# Band gap, surface energy and electron affinity in films with (11-20) faces that contain sulfur, computed values

We ran PBE calculations in the unnamed plane-wave code for 9 films with (11-20) faces that contain sulfur. The table shows the resulting band gap, surface energy and electron affinity.

| crystal | crystal structure | film | band gap (eV) | surface energy (J/m²) | electron affinity (eV) |
|---|---|---|---|---|---|
| Hg5Te2S3(11-20) | R3m | 4.4 Å | 1.3 | 0.0 | 4.0 |
| Hg3TeS2(11-20) | P3m1 | 4.4 Å | 1.2 | 0.1 | 4.2 |
| Cd3TeS2(11-20) | P-3m1 | 4.0 Å | 2.0 | 0.1 | 3.7 |
| CdHgSeS(11-20) | P3m1 | 4.3 Å | 1.8 | 0.1 | 4.0 |
| Pb4SeS3(11-20) | R-3m | 4.3 Å | 1.7 | 0.2 | 3.1 |
| RbLuSO(11-20) | R3m | 3.7 Å | 2.8 | 0.2 | 2.0 |
| Be3CdTe2S2(11-20) | R3m | 7.8 Å | 1.9 | 0.2 | 3.5 |
| SnPbSeS(11-20) | R3m | 10.7 Å | 0.6 | 0.3 | 3.8 |
| ZnS(11-20) | wurtzite | 5.8 Å | 2.7 | 0.4 | 3.5 |

The band gap is largest for RbLuSO(11-20) (2.8 eV) and smallest for SnPbSeS(11-20) (0.6 eV). Crystals with a larger electron affinity tend to have a smaller band gap. Take Cd3TeS2(11-20) and Pb4SeS3(11-20). The electron affinity of Cd3TeS2(11-20) is larger (3.7 eV vs. 3.1 eV), but its band gap is larger (2.0 eV vs. 1.7 eV). This goes against the trend. 3 crystals in the table contain selenium. Their mean band gap is 1.4 eV. For the others, the mean is 2.0 eV.